**Density and mean nearest-neighbour distance across crystals of space group P4/mmm**

Below you'll find density and mean nearest-neighbour distance for 12 crystals of space group P4/mmm. These are calculated values (PBEsol, run in the unnamed code). The mean atomic mass isn't a calculated result. It follows directly from the formula.

\begin{tabular}{lrrr}
\hline
crystal & density (g/cm³) & mean nearest-neighbour distance (Å) & mean atomic mass (u) \\
\hline
HfRu2PbO6 & 9.852 & 2.09 & 68.38 \\
FeCu3 & 8.924 & 2.50 & 61.62 \\
Hg3SnTe2S2 & 8.703 & 2.85 & 129.97 \\
Fe4Co4CN & 8.094 & 1.99 & 48.51 \\
In6Rh & 8.036 & 2.88 & 113.12 \\
SrZn2Ag & 6.532 & 2.83 & 81.56 \\
Mg2TeSe & 4.581 & 2.84 & 63.80 \\
Sr6TeCN2 & 4.578 & 2.70 & 69.33 \\
Cs2BrCl & 4.392 & 3.60 & 95.29 \\
TiAl5Rh & 4.271 & 2.57 & 40.81 \\
Mg14MnCuO16 & 3.937 & 2.08 & 22.34 \\
NaNbSO2 & 3.925 & 2.22 & 35.99 \\
\hline
\end{tabular}

Of all the crystals listed, Cs2BrCl has the largest mean nearest-neighbour distance and Fe4Co4CN the smallest mean nearest-neighbour distance: 3.60 Å and 1.99 Å, respectively. There is a general tendency for the mean nearest-neighbour distance to be larger where the mean atomic mass is higher, with some exceptions. HfRu2PbO6 and TiAl5Rh go against it. The mean atomic mass of HfRu2PbO6 is higher than that of TiAl5Rh (68.38 u and 40.81 u), but the mean nearest-neighbour distance of HfRu2PbO6 is smaller: 2.09 Å compared with 2.57 Å. Hg3SnTe2S2 also goes against the trend when compared with Cs2BrCl. Its mean atomic mass is higher at 129.97 u against 95.29 u, while its mean nearest-neighbour distance is smaller at 2.85 Å against 3.60 Å.